**Calculated minimum optical phonon frequency, formation energy and maximum zone-centre phonon frequency without LO shift for crystals that contain aluminium**

Here we compare 10 crystals that contain aluminium. We calculate their minimum optical phonon frequency, formation energy and maximum zone-centre phonon frequency without LO shift with PET-OMat-S, using UPET 0.3.1.

| crystal | structure | min. optical phonon at Γ (cm⁻¹) | formation energy (eV/atom) | max. phonon at Γ, no LO shift (cm⁻¹) |
|---|---|---|---|---|
| Al2InSb5N8 | I-4m2 | −250 | 0.3483 | 619.88 |
| AlCu5AgSn | R3m | 52 | −0.0064 | 303.81 |
| V2Al | P4_2/mnm | 74 | −0.1610 | 451.34 |
| Al3Fe5 | Cmmm | 110 | −0.2483 | 388.95 |
| Al4CuRu | P4/mmm | 110 | −0.2592 | 381.69 |
| SrAlSi | P-6m2 | 113 | −0.3935 | 425.17 |
| AlNi2As | Pmn2_1 | 115 | −0.3963 | 337.64 |
| CrAl2B2 | Imm2 | 131 | 0.0890 | 940.96 |
| NbAlFe2 | Heusler | 227 | −0.3679 | 332.95 |
| Al2Ru | I4/mmm | 238 | −0.6764 | 433.37 |

Al2Ru has the highest minimum optical phonon frequency in the table, 238 cm⁻¹, and Al2InSb5N8 has the lowest minimum optical phonon frequency, −250 cm⁻¹. Crystals with a higher formation energy mostly have a lower minimum optical phonon frequency. CrAl2B2 and Al4CuRu break the tendency. The formation energy is higher for CrAl2B2 (0.0890 eV/atom, against −0.2592 eV/atom), while the minimum optical phonon frequency is higher for CrAl2B2 (131 cm⁻¹, against 110 cm⁻¹). We write imaginary phonon frequencies here with a minus sign. Any such entry indicates that this form of the structure is unstable.